# Computed density, band gap and volume per atom of selected crystals of space group C2/m that contain indium

For 16 crystals of space group C2/m that contain indium, we calculated the density, band gap and volume per atom with r2SCAN, using VASP, and collect the results in the following table. The column with the mean atomic mass contains no calculated values. These follow from the formula of each crystal.

```
crystal        density (g/cm³)  band gap (eV)  volume per atom (Å³)  mean atomic mass (u)
In6Br5Cl                   5.1            1.3                30.686                 93.66
GaIn5Sb6                   6.9            0.0                27.512                114.53
AlGaInTe3                  6.0            0.0                27.226                 99.05
In                         7.1            0.0                27.000                114.82
InCu7O4                    6.1            0.5                14.234                 51.97
In2Ge2O7                   5.6            2.7                13.041                 44.26
ScInO3                     5.4            3.5                12.720                 41.55
LaSc6InN8                  5.2            0.0                12.615                 39.72
YSc2In3N6                  6.7            2.3                12.614                 50.61
Ga2In2GeO8                 5.8            2.2                12.511                 43.82
YSc6InN8                   5.0            0.8                12.052                 36.59
Sc2AlIn2N5                 6.1            2.0                11.364                 41.66
Y2Sc4Al3InN10              5.1            1.4                11.315                 34.67
YAl2InN4                   6.0            2.4                10.913                 39.21
InAlN2                     6.7            2.1                10.570                 42.45
Li3In2CoO6                 5.6            2.2                 9.989                 33.78
```

Looking down the table, one sees that the volume per atom mostly follows the mean atomic mass: crystals with a higher mean atomic mass usually have a larger volume per atom. A comparison of InAlN2 with YSc6InN8 runs against this tendency: InAlN2 has a higher mean atomic mass (42.45 u against 36.59 u), and yet its volume per atom, 10.570 Å³, is smaller than the 12.052 Å³ of YSc6InN8. The tendency is broken again by In and In6Br5Cl. For In we find a higher mean atomic mass than for In6Br5Cl, namely 114.82 u against 93.66 u, and yet a volume per atom of 27.000 Å³, which is smaller than the 30.686 Å³ found for In6Br5Cl. For the 3 crystals that contain gallium, the mean volume per atom comes to 22.416 Å³. The other crystals give a mean of 14.547 Å³.